The table below lists the work function, mean nearest-neighbour distance and density of states near the Fermi level of 17 films that contain silicon, calculated at the PBE level with VASP.

| crystal | crystal structure | film | work function (eV) | mean nearest-neighbour distance (Å) | DOS within 0.2 eV of the Fermi level (states/eV per atom) |
|---|---|---|---|---|---|
| CoAgSi2(010) | Pmn2_1 | 6.5 Å | 4.898 | 2.364 | 0.67 |
| TiPdSi2(100) | Pmn2_1 | 7.8 Å | 4.532 | 2.499 | 0.56 |
| Pt2Si(101) | I4/mmm | 9.9 Å | 4.949 | 2.419 | 0.31 |
| BaSi(100) | – | 8 Å, Ba at the surface | 3.086 | 2.917 | 0.87 |
| CoRh3Si4(010) | – | 9 Å, Co at the surface | 4.655 | 2.330 | 0.44 |
| ZrHfSi2(100) | – | 11 Å, Zr at the surface | 3.618 | 2.622 | 0.52 |
| BaCaSi4(11-20) | – | 8 Å, Ba at the surface | 2.875 | 2.626 | 0.35 |
| TiRuSi(001) | Pnma | 3.6 Å | 3.910 | 2.426 | 1.04 |
| La2CdSi(010) | Amm2 | 9.1 Å | 2.883 | 2.908 | 1.19 |
| TiSi(001) | Pnma | 10.0 Å | 4.078 | 2.468 | 0.87 |
| PtIrSi2(010) | P2_1/m | 8.9 Å | 4.841 | 2.375 | 0.43 |
| ZrTiSi4(010) | Amm2 | 3.6 Å | 4.518 | 2.434 | 0.97 |
| ZrSi(001) | Cmcm | 13.2 Å | 3.565 | 2.583 | 0.37 |
| TiNiSi(100) | P4/nmm | 3.6 Å | 4.157 | 2.379 | 1.23 |
| NiPdSiGe(100) | Pmn2_1 | 5.0 Å | 4.458 | 2.341 | 0.39 |
| NiIrSi2(010) | Pmc2_1 | 6.0 Å | 4.810 | 2.300 | 0.64 |
| W3Si4Ge2(001) | – | 12 Å, Ge at the surface | 4.446 | 2.619 | 0.61 |

The work function and the density of states near the Fermi level do not appear to be related in any consistent way here.